## Table of formation energy, volume per atom and density for crystals that contain indium

I calculated the formation energy, volume per atom and density of 10 crystals that contain indium with PBEsol in VASP 6.6.1, and the table below lists the results.

| crystal | formation energy (eV/atom) | volume per atom (Å³) | density (g/cm³) |
|---|---|---|---|
| In2S3 (P6_1) | −0.56 | 25.673 | 4.2 |
| AlGaIn2As3P (Cm) | −0.28 | 24.669 | 4.9 |
| AlGaIn2As4 (Pmm2) | −0.27 | 25.370 | 5.1 |
| Ga2In2As3P (Pm) | −0.24 | 24.566 | 5.3 |
| In5As3P2 (Cm) | −0.20 | 27.071 | 5.3 |
| InWN2 (P6_3/mmc) | −0.14 | 12.243 | 11.1 |
| Ga2In6As7N (Pm) | −0.10 | 24.851 | 5.7 |
| AlGa2In3Sb6 (C2) | −0.08 | 31.651 | 5.4 |
| GaIn (R-3m) | 0.06 | 22.018 | 7.0 |
| In2BAs3 (P3m1) | 0.18 | 23.228 | 5.5 |

Crystals with a higher formation energy mostly have a higher density as well, though not without exceptions. Compare In2BAs3 with InWN2: the first has the higher formation energy (0.18 eV/atom against −0.14 eV/atom) and still the lower density (5.5 g/cm³ against 11.1 g/cm³). Of all entries, InWN2 comes out with the highest density (11.1 g/cm³), while In2S3 has the lowest (4.2 g/cm³).